Crystals of space group Fmm2: electronic permittivity, band gap, lattice parameter a and lattice parameter b

The table lists 6 crystals of space group Fmm2 with their electronic permittivity, band gap, lattice parameter a and lattice parameter b. All values were calculated with PBEsol in the unnamed plane-wave code.

```
crystal       electronic relative permittivity  band gap (eV)   a (Å)    b (Å)
Cs2PtH3F3                                2.630            2.5  8.4282   9.1420
Cs2PtCl3F3                               2.789            2.0  9.2650  10.2031
Cd3BrCl3F2                               3.036            2.3  8.4526  10.9859
Cs2PtBr3F3                               3.118            1.6  9.5106  10.5215
Cd3Br3ClF2                               3.277            1.9  8.4640  10.8812
Zn2AlAgSe2S2                             6.826            1.4  7.9104   7.9611
```

The largest value of the electronic permittivity is 6.826, for Zn2AlAgSe2S2. The smallest is 2.630, for Cs2PtH3F3. A higher electronic permittivity tends to go with a smaller band gap. The rule does not hold for every pair. Against the trend, the band gap of Cd3BrCl3F2 is larger than that of Cs2PtCl3F3, at 2.3 eV against 2.0 eV. This holds although the electronic permittivity of Cd3BrCl3F2 is higher, at 3.036 against 2.789. A mean electronic permittivity of 2.846 holds for the 3 crystals that contain caesium. The remaining crystals give a mean of 4.380.